Here we give the density and band gap of 10 crystals of space group R32 that contain aluminium. The values come from PBEsol calculations in VASP 6.6.1.

| crystal | density (g/cm³) | band gap (eV) |
|---|---|---|
| LuAlO3 | 7.7 | 4.43 |
| MgNbAl2O6 | 4.7 | 0.00 |
| YScAl2O6 | 4.8 | 4.06 |
| TaAl5 | 5.5 | 0.00 |
| Sc3AlO6 | 4.0 | 4.18 |
| BaZrAl2O6 | 5.8 | 3.05 |
| SrTiAl2O6 | 4.7 | 1.91 |
| Al2SnPbO6 | 7.4 | 0.00 |
| AlMo2N3 | 7.6 | 0.00 |
| BaTiAl2O6 | 5.2 | 1.56 |

The density is highest for LuAlO3 (7.7 g/cm³) and lowest for Sc3AlO6 (4.0 g/cm³). No clear pattern connects the band gap with the density in this table. With PBEsol, calculated band gaps usually come out smaller than measured band gaps.